# The lattice parameter a and density of crystals of space group Cmme that contain molybdenum

For 10 crystals of space group Cmme that contain molybdenum, the lattice parameter a and density were calculated with PBEsol, using VASP 6.6.1. The results are collected in the table that follows. Mean atomic masses follow from the chemical formulas and are therefore not computed quantities.

| crystal | a (Å) | density (g/cm³) | mean atomic mass (u) |
|---|---|---|---|
| HfMoSi4 | 4.59 | 7.369 | 64.5 |
| FeMo | 3.10 | 9.498 | 75.9 |
| TiMo | 3.12 | 7.569 | 71.9 |
| NbMoSi4 | 4.57 | 5.995 | 50.2 |
| TaWMo4 | 3.16 | 13.165 | 124.8 |
| ZrMoSi4 | 4.61 | 5.622 | 49.9 |
| AgMo | 3.16 | 10.574 | 101.9 |
| WMo | 3.14 | 14.946 | 139.9 |
| WMoSi4 | 4.52 | 8.138 | 65.4 |
| CrMo | 3.01 | 9.185 | 74.0 |

The density ranges from 5.622 g/cm³ for ZrMoSi4 to 14.946 g/cm³ for WMo. Broadly speaking, mean atomic mass and density increase together in this table.

The tendency does not hold everywhere. For TiMo, the mean atomic mass is 71.9 u, above the 65.4 u of WMoSi4, but the density of TiMo, 7.569 g/cm³, is lower than that of WMoSi4, 8.138 g/cm³. It may seem surprising that TiMo is less dense than WMoSi4 despite having heavier atoms. The explanation lies in how much space those atoms occupy: 15.775 Å³ per atom for TiMo, against 13.335 Å³ for WMoSi4. For the 3 members of the table that contain tungsten, the mean density comes to 12.083 g/cm³. The other crystals reach a mean of 7.973 g/cm³.